## Results for crystals that contain oxygen: longitudinal speed of sound and density

This table holds calculated longitudinal speed of sound and density for 9 crystals that contain oxygen. The calculations were done in the unnamed code at the r2SCAN level.

```
crystal     structure  longitudinal speed of sound (km/s)  density (g/cm³)
SiGeO4          F-43m                                 9.0              2.4
Ca2Ti2O5       P4/mmm                                 8.1              3.9
MgGa2O4           R3m                                 7.6              5.3
ZnCr2O4      I4_1/amd                                 7.5              5.4
YSc2InO6           R3                                 7.2              5.1
MnCO3            R-3c                                 6.9              3.7
Zn3CdO4         Pm-3m                                 6.1              7.2
Cd4S3O          Pm-3m                                 4.8              6.3
CdO       zinc blende                                 4.4              6.5
```

As a rule, the density is lower where the longitudinal speed of sound is higher, though the rule is not strict. One exception is MgGa2O4. Its longitudinal speed of sound is higher than that of MnCO3 (7.6 km/s against 6.9 km/s), and still its density, at 5.3 g/cm³, is higher than that of MnCO3, at 3.7 g/cm³. Averaged over the 3 crystals that contain cadmium, the longitudinal speed of sound is 5.1 km/s. The remaining crystals give a mean of 7.7 km/s.